Calculations with PBEsol, performed in Quantum ESPRESSO 7.5, provide the surface energy and density of states near the Fermi level of the 8 films with (001) faces shown below.

```
crystal,crystal structure,film,surface energy (J/m²),DOS within 0.2 eV of the Fermi level (states/eV per atom)
CoNiSiGe(001),P2_1/m,17.5 Å,1.95,0.5
La(001),fcc,10.2 Å,0.86,2.0
CuS2(001),Pa-3,5.7 Å,0.34,0.8
Li4RhH4(001),I4/m,4.1 Å,0.70,0.2
Co3B(001),Pnma,6.5 Å,3.05,1.2
ZrC(001),rock salt,4.7 Å,1.89,0.1
Mo(001),bcc,7.8 Å,3.69,1.4
Zn2Ni3Sn2(001),C2/m,4.7 Å,1.19,0.8
```

A trend linking the density of states near the Fermi level to the surface energy cannot be discerned among these values.